Calculated values of the effective hole mass and band gap for 8 crystals that contain oxygen are summarized below. The calculations used PBEsol as implemented in GPAW.

\begin{tabular}{lrrr}
\hline
crystal & structure & hole mass (mₑ) & band gap (eV) \\
\hline
TiPb3O5 & I4/mcm & 0.5 & 1.572 \\
LuYAl2O6 & P4/mmm & 0.7 & 2.904 \\
TiSn2Pb3O9 & Pm & 0.8 & 1.713 \\
SrSn2O3 & P2\_1/m & 0.8 & 1.155 \\
La2SeSO & Pmn2\_1 & 1.0 & 1.834 \\
HfSn2O6 & P-3m1 & 1.4 & 1.535 \\
ZrGeO4 & Pmn2\_1 & 1.8 & 1.944 \\
CaMnO3 & R-3 & 3.4 & 1.653 \\
\hline
\end{tabular}

The largest band gap in the table belongs to LuYAl2O6 (2.904 eV), and the smallest to SrSn2O3 (1.155 eV). Within this table, the band gap and the effective hole mass show no clear relation. A mean band gap of 1.468 eV is found for the 3 crystals that contain tin, compared with 1.981 eV for the rest.